**Table of change in volume per atom, distance to the site's neighbours and maximum gap near the Fermi level for selenium-doped crystals that contain phosphorus**

This table contains 11 selenium-doped crystals that contain phosphorus. Their change in volume per atom, distance to the site's neighbours and maximum gap near the Fermi level were computed with PBEsol in the unnamed code.

| crystal | crystal structure | defect | change in volume (%) | mean distance to neighbours (Å) | max. gap near the Fermi level (eV) |
|---|---|---|---|---|---|
| Na3InP2O8 | C2/m | Se-doped, cell of 42 atoms | 4.50 | 2.19 | 2.956 |
| ZnGeP2 | I-42d | Se-doped, cell of 32 atoms | 1.38 | 2.50 | 0.627 |
| AlIn4As2P3 | R3m | Se-doped, cell of 30 atoms | 2.00 | 2.72 | 0.237 |
| Al2GaAs2P | Cm | Se-doped, cell of 36 atoms | 0.60 | 2.53 | 1.318 |
| GaP | zinc blende | Se-doped, cell of 32 atoms | 1.64 | 2.58 | 0.484 |
| ZnSnP2 | I-42d | Se-doped, cell of 40 atoms | -0.04 | 2.54 | 0.796 |
| Al2InAsP2 | P3m1 | Se-doped, cell of 54 atoms | 0.06 | 2.60 | 1.264 |
| AlInAsP | Pmm2 | Se-doped, cell of 32 atoms | 1.34 | 2.64 | 0.876 |
| Mg2PN3 | Cmc2_1 | Se-doped, cell of 36 atoms | 6.78 | 2.23 | 2.422 |
| Ga3In4AsP6 | Cm | Se-doped, cell of 28 atoms | 1.94 | 2.64 | 0.590 |
| CdSiP2 | I-42d | Se-doped, cell of 40 atoms | 0.13 | 2.63 | 1.172 |

A general tendency is observed for the distance to the site's neighbours to fall as the maximum gap near the Fermi level rises. An exception is formed by Se-doped Al2InAsP2 and Se-doped ZnGeP2: Se-doped Al2InAsP2 has the larger maximum gap near the Fermi level (1.264 eV against 0.627 eV), yet its distance to the site's neighbours is larger (2.60 Å against 2.50 Å). Among the crystals listed, Se-doped AlIn4As2P3 has the largest distance to the site's neighbours, at 2.72 Å, and Se-doped Na3InP2O8 the smallest, at 2.19 Å. The mean distance to the site's neighbours is 2.63 Å among the 5 crystals that contain arsenic and 2.44 Å among the others.